Using VASP with PBEsol, we computed the outward shift of the neighbours and density of states near the Fermi level of 7 nitrogen vacancies. The results are listed in the table.

```
crystal    crystal structure                                                                 defect  mean outward shift of neighbours (Å)  DOS within 0.4 eV of the Fermi level (states/eV per atom)
ZrMoN2                 P-6m2  N vacancy, −0.5% biaxial strain in the (0001) plane, cell of 35 atoms                                -0.010                                                      0.426
Hf2CN                   R-3m                                            N vacancy, cell of 31 atoms                                 0.037                                                      0.235
Zr2HfN3                P-3m1                    N vacancy (next to 3 Hf and 3 Zr), cell of 23 atoms                                 0.038                                                      0.350
Ba3LiN              P6_3/mmc                                            N vacancy, cell of 29 atoms                                 0.201                                                      0.958
Zr3Hf3CN5               P2/m                              N vacancy (site 3 of 3), cell of 23 atoms                                 0.043                                                      0.300
W2MoN3                   R32                                            N vacancy, cell of 23 atoms                                -0.021                                                      0.442
Nb2CN                   Pmmn                                            N vacancy, cell of 31 atoms                                -0.024                                                      0.403
```

Across the table, the outward shift of the neighbours did not follow the density of states near the Fermi level in any clear way. Averaged over the 3 crystals that contain hafnium, the density of states near the Fermi level was 0.295 states/eV per atom. For the other crystals it was 0.557 states/eV per atom.